Values of lattice parameter c, volume per atom and formation energy in crystals of space group C2 that contain selenium

What follows is a table of lattice parameter c, volume per atom and formation energy for 6 crystals of space group C2 that contain selenium, computed with rev-vdW-DF2 in VASP 6.6.1. Unlike the other columns, the mean atomic mass is simply worked out from the formula and is not a computed result.

```
crystal       c (Å)  mean atomic mass (u)  volume per atom (Å³)  formation energy (eV/atom)
PtSnP2Se6     7.040                  85.0                  26.2                       -0.14
Pt2SnSe4S2    5.789                  98.8                  23.0                       -0.42
AgMoP2Se6     6.988                  74.0                  23.8                       -0.10
Ti2MoSn2Se10  5.902                  81.3                  23.3                       -0.64
TiNiP2Se6     6.918                  64.2                  22.7                       -0.34
NiRhAs2Se6    6.396                  78.5                  21.8                       -0.18
```

Of the crystals in the table, PtSnP2Se6 has the largest lattice parameter c (7.040 Å) and Pt2SnSe4S2 the smallest lattice parameter c (5.789 Å). There is a tendency for a larger lattice parameter c to go with a higher formation energy. It is a tendency, not a strict rule. Compare PtSnP2Se6 with AgMoP2Se6: the lattice parameter c is 7.040 Å for PtSnP2Se6 and 6.988 Å for AgMoP2Se6, so PtSnP2Se6 has the larger lattice parameter c. Even so, its formation energy of -0.14 eV/atom is lower than the -0.10 eV/atom of AgMoP2Se6.